Gold-doped crystals that contain iridium and their density of states near the Fermi level and substitution energy

For this table we took 7 gold-doped crystals that contain iridium and ran PBEsol calculations in the unnamed plane-wave code to get their density of states near the Fermi level and substitution energy.

| crystal | crystal structure | defect | DOS within 0.4 eV of the Fermi level (states/eV per atom) | substitution energy (eV) |
|---|---|---|---|---|
| Al6Cu5Ir | Pmmm | Au-doped, cell of 24 atoms | 0.24 | -0.1 |
| Al4NiPtIrRu | Pmmm | Au-doped, cell of 32 atoms | 0.36 | 1.6 |
| TaIrSi | Pnma | Au-doped, cell of 24 atoms | 0.37 | 2.1 |
| AlIr | CsCl type | Au-doped, cell of 32 atoms | 0.37 | 2.1 |
| LaGa2PtIr | Cmme | Au-doped, cell of 30 atoms | 0.52 | 0.8 |
| VIr3 | I4/mmm | Au-doped, cell of 32 atoms | 0.78 | 1.1 |
| Nb3Ir | Pm-3n | Au-doped, cell of 32 atoms | 0.80 | 1.2 |

Put side by side, substitution energy and density of states near the Fermi level showed no clear relation for these crystals. All defects were taken as neutral, with energies referred to atoms exchanged with the pure elements.